# Calculated maximum gap near the Fermi level and substitution energy of cadmium-doped crystals that contain sulfur

For 10 cadmium-doped crystals that contain sulfur, the table gives maximum gap near the Fermi level and substitution energy. The values come from r2SCAN calculations run in VASP 6.6.1.

| crystal | crystal structure | defect | max. gap near the Fermi level (eV) | substitution energy (eV) |
|---|---|---|---|---|
| Mg2SeS | R3m | Cd-doped, cell of 28 atoms | 3.199 | 1.59 |
| Cu2AgPS4 | I-42m | Cd-doped, cell of 32 atoms | 1.369 | 1.22 |
| InAgS2 | I-42d | Cd-doped, cell of 32 atoms | 0.854 | 1.14 |
| Zn3SeS2 | P3m1 | Cd-doped, cell of 36 atoms | 1.944 | 0.55 |
| ZnS | wurtzite | Cd-doped, cell of 36 atoms | 2.686 | 0.52 |
| ZnGa2S4 | I-4 | Cd-doped, cell of 35 atoms | 2.891 | 0.42 |
| ZnCu2GeS4 | I-42m | Cd-doped, cell of 40 atoms | 0.784 | 0.41 |
| CuInS2 | P-4m2 | Cd-doped, cell of 32 atoms | 0.502 | 0.38 |
| AlAgHg2S4 | I-42m | Cd-doped, cell of 40 atoms | 0.789 | −0.18 |
| TlS | I4/mcm | Cd-doped, cell of 32 atoms | 0.673 | −0.23 |

The substitution energy is highest for Cd-doped Mg2SeS and lowest for Cd-doped TlS, at 1.59 eV and −0.23 eV respectively. As a rule, the entries with a larger maximum gap near the Fermi level are also those with a higher substitution energy. Compare Cd-doped ZnGa2S4 with Cd-doped Cu2AgPS4. Cd-doped ZnGa2S4 has the larger maximum gap near the Fermi level, 2.891 eV against 1.369 eV, and still its substitution energy of 0.42 eV is lower than the 1.22 eV of Cd-doped Cu2AgPS4. The tendency also fails for Cd-doped ZnS and Cd-doped InAgS2. Although Cd-doped ZnS has the larger maximum gap near the Fermi level of the two (2.686 eV versus 0.854 eV), its substitution energy is lower: 0.52 eV against 1.14 eV. All defects are neutral. Their energies refer to atoms exchanged with the pure elements.